The table below lists the band gaps of 9 crystals that contain hafnium, as calculated with r2SCAN in the unnamed plane-wave code. Structural relaxation was carried out in advance with PBE, not with the method used for the values reported here. Unlike the other columns, the mean atomic mass derives from the chemical formula alone.

| crystal | structure | mean atomic mass (u) | band gap (eV) |
|---|---|---|---|
| Zr2HfGeO8 | Pmm2 | 46.8 | 1.408 |
| HfSe2O6 | P2_1/c | 48.0 | 4.681 |
| HfTiO4 | R-3m | 48.4 | 1.846 |
| ZrHfO4 | C2/m | 55.6 | 4.656 |
| ZrHf2SnO8 | R3m | 57.9 | 3.013 |
| KHf2RuO6 | C2/m | 59.3 | 0.325 |
| Hf3Ti2N5 | C2/m | 70.1 | 0.000 |
| HfTa3W2N6 | Pmm2 | 97.8 | 0.000 |
| HfPtBi | I4mm | 194.2 | 0.000 |

In general, crystals with a larger band gap have a lower mean atomic mass, although the relation is not strict. This does not hold for ZrHfO4 and Zr2HfGeO8. The band gap is 4.656 eV for ZrHfO4 and 1.408 eV for Zr2HfGeO8, whereas the mean atomic mass is 55.6 u for ZrHfO4 and 46.8 u for Zr2HfGeO8, so that the mean atomic mass of ZrHfO4 is higher.